Minimum direct gaps for crystals that contain aluminium: calculated values

For 9 crystals that contain aluminium, the minimum direct gaps were calculated with PBE, using GPAW, and are collected in the following table. Before these calculations, the structures were relaxed with PBEsol. The mean atomic mass is listed for reference. It follows from the formula and is not a result of the calculations.

```
crystal              mean atomic mass (u)  minimum direct gap (eV)
AlGaInSb3 (Imm2)                    96.13                      0.3
AlGa4Sb5 (I-4)                      91.47                      0.4
ScAlGa4In2Se12 (P1)                 76.41                      0.9
Al4Ga4SbP7 (Pm)                     45.34                      0.6
Al2GaInN4 (I-4)                     36.82                      2.1
Y2Al3N5 (Immm)                      32.88                      1.4
YAl3N4 (C2/m)                       28.23                      2.0
Al3GaO6 (R3)                        24.67                      5.0
Al2O3 (Cmcm)                        20.39                      4.6
```

- The minimum direct gap and the mean atomic mass broadly run in opposite directions: the crystals with a larger minimum direct gap mostly have a lower mean atomic mass.
- This does not hold for ScAlGa4In2Se12 and Al4Ga4SbP7. The minimum direct gap of ScAlGa4In2Se12 is larger (0.9 eV against 0.6 eV), but its mean atomic mass is higher, at 76.41 u against 45.34 u.
- The largest minimum direct gap in the table is found for Al3GaO6 (5.0 eV), and the smallest for AlGaInSb3 (0.3 eV).
- A mean minimum direct gap of 0.4 eV is found for the 3 crystals that contain antimony, compared with 2.7 eV for the rest.